## Calculated effective electron mass and mean nearest-neighbour distance for a set of single layers

Below are PBE+D4 values of effective electron mass and mean nearest-neighbour distance for 7 single layers, obtained with VASP.

| crystal | electron mass (mₑ) | mean nearest-neighbour distance (Å) |
|---|---|---|
| Bi2Te2S | 0.1 | 3.0045 |
| GaInSe3 | 0.2 | 2.5015 |
| GaSe | 0.2 | 2.4551 |
| In2SeS | 0.2 | 2.5972 |
| GaTe | 0.3 | 2.5540 |
| AlPN2 | 0.3 | 1.7096 |
| ZnHgBr4 | 0.5 | 2.6716 |

The mean nearest-neighbour distance appears unrelated to the effective electron mass within this set.